**Films with (001) faces: calculated mean nearest-neighbour distance and surface energy**

Listed below are 7 films with (001) faces together with their mean nearest-neighbour distance and surface energy, as calculated with MACE-MPA-0 using MACE.

| crystal | crystal structure | film | mean nearest-neighbour distance (Å) | surface energy (J/m²) |
|---|---|---|---|---|
| PdSi(001) | P2_13 | 7.3 Å | 2.4862 | 0.736 |
| Y2HfO5(001) | Cmcm | 10.8 Å | 2.1132 | 1.343 |
| NiB(001) | Cmcm | 7.4 Å | 1.9511 | 2.815 |
| Mg2Zn(001) | C2/c | 10.0 Å | 2.9262 | 0.551 |
| PdSb2(001) | C2/c | 15.0 Å | 2.6431 | 0.573 |
| BaNi2As2(001) | C2/m | 7.8 Å | 2.5035 | 0.566 |
| YSc2N3(001) | Cmcm | 11.7 Å | 2.2188 | 1.159 |

Among these crystals, NiB(001) has the highest surface energy, at 2.815 J/m², and Mg2Zn(001) the lowest, at 0.551 J/m². The table shows a tendency for the mean nearest-neighbour distance to be smaller in crystals whose surface energy is higher. One counterexample is PdSb2(001), whose surface energy of 0.573 J/m² is higher than that of BaNi2As2(001) (0.566 J/m²). Its mean nearest-neighbour distance of 2.6431 Å is nevertheless larger than the 2.5035 Å found for BaNi2As2(001).